# Calculated distance to the site's neighbours and substitution energy of point defects in crystals that contain arsenic

For 6 point defects in crystals that contain arsenic, the distance to the site's neighbours and substitution energy were calculated with MACE-MPA-0 using MACE 0.3.16. The results are tabulated below.

| crystal | crystal structure | defect | mean distance to neighbours (Å) | substitution energy (eV) |
|---|---|---|---|---|
| Ag3AsS4 | Pmn2_1 | Se-doped, cell of 32 atoms | 2.60 | 0.0 |
| ZrZn4Sb2As2 | P4/mmm | Hf-doped, cell of 36 atoms | 2.83 | 0.3 |
| InAs | R-3m | Cd-doped, +0.8% biaxial strain in the (111) plane, cell of 32 atoms | 2.86 | 0.3 |
| KMgAs | P6_3mc | Ga-doped, cell of 24 atoms | 2.50 | 0.3 |
| Ga4SbAsP2 | R3m | Si-doped, cell of 32 atoms | 2.38 | 0.9 |
| Ga6SbAs3PN | Cm | Si-doped, cell of 48 atoms | 2.38 | 1.0 |

The distance to the site's neighbours mostly fell as the substitution energy rose across the table. Cd-doped InAs and Se-doped Ag3AsS4 went against this tendency. Cd-doped InAs had the higher substitution energy (0.3 eV against 0.0 eV), yet its distance to the site's neighbours (2.86 Å) was larger than that of Se-doped Ag3AsS4 (2.60 Å).

The defects were neutral, and their energies refer to atoms exchanged with the pure elements.